## Computed values for crystals of space group P6_3/mmc: densities of states near the Fermi level

For 13 crystals of space group P6_3/mmc we have calculated the densities of states near the Fermi level with PBEsol, using GPAW, and the results are collected in the following table. The geometry of each crystal comes from an earlier relaxation with PBE, which is a different method from the one used here. The mean atomic mass needs no calculation of this kind, since the formula determines it.

| crystal | mean atomic mass (u) | DOS within 0.2 eV of the Fermi level (states/eV per atom) |
|---|---|---|
| Zr2InC | 77.32 | 0.28 |
| WN | 98.92 | 0.33 |
| Co2Si | 48.65 | 0.94 |
| Rh3Mo | 101.17 | 0.84 |
| Hf2InC | 120.95 | 0.25 |
| GaIr3 | 161.60 | 1.00 |
| NiHI | 62.20 | 0.48 |
| Pt2Ge | 154.26 | 0.52 |
| Cu3Sn | 77.34 | 0.27 |
| Hf2S | 129.68 | 0.42 |
| Ti2InC | 55.64 | 0.31 |
| InAu2 | 169.59 | 0.28 |
| Ni2Si | 48.49 | 0.58 |

The highest density of states near the Fermi level in the table belongs to GaIr3 (1.00 states/eV per atom), the lowest to Hf2InC (0.25 states/eV per atom). Between the mean atomic mass and the density of states near the Fermi level no clear relation can be seen in this table.